In-plane Young's modulus and mean nearest-neighbour distance of sheets that contain sulfur

Using SevenNet 0.13.0 with SevenNet-l3i5, we computed the in-plane Young's modulus and mean nearest-neighbour distance of 8 sheets that contain sulfur. The table summarizes the results.

```
crystal     in-plane Young's modulus (N/m)  mean nearest-neighbour distance (Å)
GeSb2S4                                 52                                 2.66
ZrHf2Se3S3                              57                                 2.60
Zr3SnS8                                 54                                 2.58
ZrHf2SeS5                               63                                 2.57
WSeS                                    81                                 2.47
PtS2                                    58                                 2.40
CaAl2S4                                 89                                 2.31
ZnAl2S4                                 97                                 2.27
```

As the in-plane Young's modulus rises, the mean nearest-neighbour distance mostly drops, though not in every case. ZrHf2Se3S3 runs against this trend: its in-plane Young's modulus is higher than that of Zr3SnS8 (57 N/m against 54 N/m), yet its mean nearest-neighbour distance, at 2.60 Å, is larger than the 2.58 Å of Zr3SnS8. The largest mean nearest-neighbour distance in the table belongs to GeSb2S4 (2.66 Å), the smallest to ZnAl2S4 (2.27 Å).